**Table of volume per atom and band gap for crystals of space group Pm that contain chlorine**

8 crystals of space group Pm that contain chlorine with their volume per atom and band gap, calculated with PBE+D3(BJ) in GPAW.

| crystal | volume per atom (Å³) | band gap (eV) |
|---|---|---|
| TaInAs2Cl2 | 25.5 | 0.000 |
| W4As3Te2Cl3 | 21.4 | 0.000 |
| Ti2IBr2Cl3 | 26.9 | 0.000 |
| LaVAs2Cl2 | 24.2 | 0.378 |
| Au2PH2Cl | 18.3 | 0.629 |
| Ag2PH2Cl | 17.4 | 0.849 |
| Hf2Ti2Br3N4Cl | 19.2 | 1.133 |
| CdHgBr2Cl2 | 27.7 | 1.949 |

Here, knowing volume per atom says little about band gap. Averaged over the 3 crystals that contain arsenic, band gap is 0.126 eV. The remaining crystals average 0.912 eV.